**Computed lattice parameter a, minimum optical phonon frequency and maximum zone-centre phonon frequency without LO shift across crystals with the Heusler structure that contain germanium**

The table lists the lattice parameter a, minimum optical phonon frequency and maximum zone-centre phonon frequency without LO shift of 20 crystals with the Heusler structure that contain germanium, calculated with PET-OMat-S in UPET.

```
crystal   a (Å)  min. optical phonon at Γ (cm⁻¹)  max. phonon at Γ, no LO shift (cm⁻¹)
Ac2ZnGe  7.7898                            87.98                                 117.5
AuPd2Ge  6.3840                           102.54                                 148.6
ZnCu2Ge  6.0591                            91.44                                 151.1
Cu2AgGe  6.1635                           119.40                                 165.0
NiRuGe2  6.0372                           106.66                                 174.7
Co2MoGe  5.8824                           102.89                                 189.7
MnPd2Ge  6.2267                            96.92                                 191.1
Ni2RuGe  5.8414                           139.96                                 196.8
InCo2Ge  6.0673                           150.50                                 203.2
ZnNi2Ge  5.8108                           140.58                                 207.9
CdCo2Ge  6.0142                           154.12                                 215.9
MnRh2Ge  6.0717                           148.85                                 228.6
MnRu2Ge  6.0012                           188.02                                 235.1
MnNi2Ge  5.7838                           138.18                                 240.6
Co2NiGe  5.6642                           180.97                                 254.3
MgCu2Ge  6.1480                            94.61                                 257.2
MnCo2Ge  5.7356                           213.81                                 265.1
AlNi2Ge  5.8074                           137.32                                 283.6
Li2CdGe  6.4302                            84.85                                 313.4
MgIr2Ge  6.1459                           138.70                                 333.2
```

Where the lattice parameter a is larger, the minimum optical phonon frequency is usually lower. InCo2Ge and AlNi2Ge run against this tendency: InCo2Ge has the larger lattice parameter a (6.0673 Å against 5.8074 Å), yet its minimum optical phonon frequency is higher, 150.50 cm⁻¹ against 137.32 cm⁻¹. The comparison of CdCo2Ge with MnNi2Ge gives one more exception. Although CdCo2Ge has the larger lattice parameter a (6.0142 Å against 5.7838 Å), its minimum optical phonon frequency is higher than that of MnNi2Ge (154.12 cm⁻¹ against 138.18 cm⁻¹).